## Crystals of four elements, calculated shear modulus, mean nearest-neighbour distance, longitudinal speed of sound and transverse speed of sound

Each row gives shear modulus, mean nearest-neighbour distance, longitudinal speed of sound and transverse speed of sound for one of 14 crystals of four elements. The numbers were calculated with PBE, using the unnamed plane-wave code.

| crystal | shear modulus (GPa) | mean nearest-neighbour distance (Å) | longitudinal speed of sound (km/s) | transverse speed of sound (km/s) |
|---|---|---|---|---|
| Cs2Pb2I5Br (I4/mmm) | 6.8 | 3.39 | 2.3 | 1.222 |
| CdPb4Te2Se3 (Cm) | 13.4 | 3.08 | 2.8 | 1.314 |
| Ge3PbTeSe3 (Cm) | 13.5 | 2.71 | 2.9 | 1.524 |
| CdHg3SeS3 (Amm2) | 15.5 | 2.60 | 3.2 | 1.520 |
| Sn4TeSe2S5 (Cm) | 19.9 | 2.66 | 3.6 | 2.044 |
| GaIn3As2P2 (Fmm2) | 31.0 | 2.50 | 4.5 | 2.510 |
| ZrTiPb2O6 (P4mm) | 33.6 | 2.04 | 3.9 | 2.114 |
| Mg2ZnCdO4 (Cm) | 35.6 | 2.02 | 5.9 | 2.808 |
| ZnCdSn2O6 (R3) | 35.6 | 2.08 | 5.1 | 2.308 |
| Lu2TaNbO8 (P2) | 43.0 | 1.98 | 4.3 | 2.284 |
| Hf2AlCuO6 (R3) | 62.9 | 1.99 | 5.6 | 2.804 |
| Sr2HfPbO6 (Fm-3m) | 67.5 | 2.25 | 5.5 | 3.038 |
| Mg2SiSnN4 (I-4) | 77.1 | 1.90 | 7.7 | 4.296 |
| CaHf2PbO6 (P4/mmm) | 81.5 | 2.24 | 5.7 | 3.154 |

A higher shear modulus mostly goes with a higher transverse speed of sound here. Compare Lu2TaNbO8 (shear modulus 43.0 GPa, transverse speed of sound 2.284 km/s) with GaIn3As2P2 (shear modulus 31.0 GPa, transverse speed of sound 2.510 km/s). Here the crystal with the higher shear modulus has the lower transverse speed of sound. The shear modulus ranges from 6.8 GPa for Cs2Pb2I5Br to 81.5 GPa for CaHf2PbO6. Averaged over the 3 crystals that contain hafnium, the shear modulus is 70.6 GPa. For the rest it is 29.5 GPa.

Not every crystal here is known to be makeable. Calculations like these cannot settle that. Some exist only on paper.